Films with (11-20) faces: band gap, mean nearest-neighbour distance and ionisation energy

The table lists band gap, mean nearest-neighbour distance and ionisation energy for 14 films with (11-20) faces, calculated with PBEsol in VASP 6.6.1.

```
crystal             crystal structure                     film  band gap (eV)  mean nearest-neighbour distance (Å)  ionisation energy (eV)
LiNbO3(11-20)                     R3c                   10.3 Å          3.108                                 1.88                    6.98
MgCdSeS(11-20)                    R3m                    6.2 Å          2.156                                 2.46                    5.89
Al2GaInP4(11-20)                 P3m1                    3.9 Å          2.012                                 2.32                    5.85
Al2InP3(11-20)                   P3m1                    4.0 Å          2.051                                 2.33                    5.84
Al2In3As3P2(11-20)                R3m                    6.2 Å          0.474                                 2.46                    5.26
Cd2AsCl(11-20)                    R3m                    8.8 Å          0.854                                 2.55                    5.22
In2SbP(11-20)                     R3m                    4.4 Å          1.455                                 2.57                    5.09
AlGaSbAs(11-20)                   R3m                    8.4 Å          0.776                                 2.50                    4.91
Al2InSb3(11-20)                  P3m1                    8.9 Å          0.703                                 2.69                    4.80
In2TeC(11-20)                     R3m                    5.9 Å          0.323                                 2.33                    4.66
SrCaAl4Si4(11-20)                   –   8 Å, Ca at the surface          0.451                                 2.59                    4.03
Ge3Pb2Te5(11-20)                    –  10 Å, Pb at the surface          0.187                                 2.85                    4.01
BaAg2S2(11-20)                  P-3m1                    6.5 Å          1.150                                 2.61                    3.94
K4HgP2(11-20)                    R-3m                    8.4 Å          0.405                                 2.82                    2.81
```

On the whole, ionisation energy runs against mean nearest-neighbour distance: the larger the mean nearest-neighbour distance, the lower the ionisation energy, with exceptions. One exception: the mean nearest-neighbour distance of Cd2AsCl(11-20) is larger than that of In2TeC(11-20), 2.55 Å against 2.33 Å, yet its ionisation energy, 5.22 eV, is higher than 4.66 eV.

A further exception is MgCdSeS(11-20) versus Al2InP3(11-20). Despite the larger mean nearest-neighbour distance of MgCdSeS(11-20), 2.46 Å against 2.33 Å, its ionisation energy is higher, 5.89 eV against 5.84 eV. Mean nearest-neighbour distance is largest for Ge3Pb2Te5(11-20) (2.85 Å) and smallest for LiNbO3(11-20) (1.88 Å).